### Table of outward shift of the neighbours, defect formation energy and maximum shift of a host atom for selenium vacancies in crystals that contain sulfur

For 6 selenium vacancies in crystals that contain sulfur, the outward shift of the neighbours, defect formation energy and maximum shift of a host atom were calculated with PET-OMat-S+D3(BJ), using UPET 0.3.1, and are given below.

| crystal | crystal structure | defect | mean outward shift of neighbours (Å) | defect formation energy (eV) | max. shift of a host atom (Å) |
|---|---|---|---|---|---|
| ZnHg2SeS2 | P3m1 | Se vacancy, cell of 23 atoms | -0.4 | 1.073 | 0.65 |
| Ga4Te2SeS | P3m1 | Se vacancy (site 1 of 2), cell of 47 atoms | -0.4 | 2.967 | 0.36 |
| W4Se3S5 | P3m1 | Se vacancy (site 3 of 3), cell of 35 atoms | -0.1 | 3.079 | 0.07 |
| W3MoSe7S | P3m1 | Se vacancy (site 5 of 7), cell of 35 atoms | 0.0 | 3.231 | 0.07 |
| MoSeS | Cm | Se vacancy (site 2 of 3), cell of 26 atoms | 0.0 | 2.988 | 0.08 |
| Hf3Se5S | P3m1 | Se vacancy (site 4 of 5), cell of 35 atoms | 0.0 | 3.606 | 0.05 |

Crystals with a larger maximum shift of a host atom mostly had a lower defect formation energy.

The defects carried no charge. Their energies referred to exchange of atoms with the pure elements.